## Computed values of minimum optical phonon frequency, maximum zone-centre phonon frequency without LO shift and volume per atom for crystals that contain silicon

My calculations with PBE in CP2K gave the minimum optical phonon frequency, maximum zone-centre phonon frequency without LO shift and volume per atom of the 6 crystals that contain silicon shown in the table.

| crystal | structure | min. optical phonon at Γ (cm⁻¹) | max. phonon at Γ, no LO shift (cm⁻¹) | volume per atom (Å³) |
|---|---|---|---|---|
| Co2SiGe | P4/mmm | 141.4 | 279 | 11.751 |
| Si5GeSn2 | Cm | 36.9 | 430 | 24.388 |
| SiGe9 | R3m | 45.2 | 372 | 23.738 |
| Si5Ge | Imm2 | 118.5 | 498 | 20.922 |
| ZnSiO3 | Pnma | 147.6 | 783 | 8.607 |
| Nb2CrSi6 | C222 | 153.8 | 434 | 13.907 |

The volume per atom ranges from 8.607 Å³ for ZnSiO3 to 24.388 Å³ for Si5GeSn2. There is a rough trend in the table. The crystals with a higher minimum optical phonon frequency usually have a smaller volume per atom. I noticed at least one case that does not fit. With 153.8 cm⁻¹, the minimum optical phonon frequency of Nb2CrSi6 is higher than the 141.4 cm⁻¹ of Co2SiGe, but the volume per atom of Nb2CrSi6 is larger, at 13.907 Å³ against 11.751 Å³.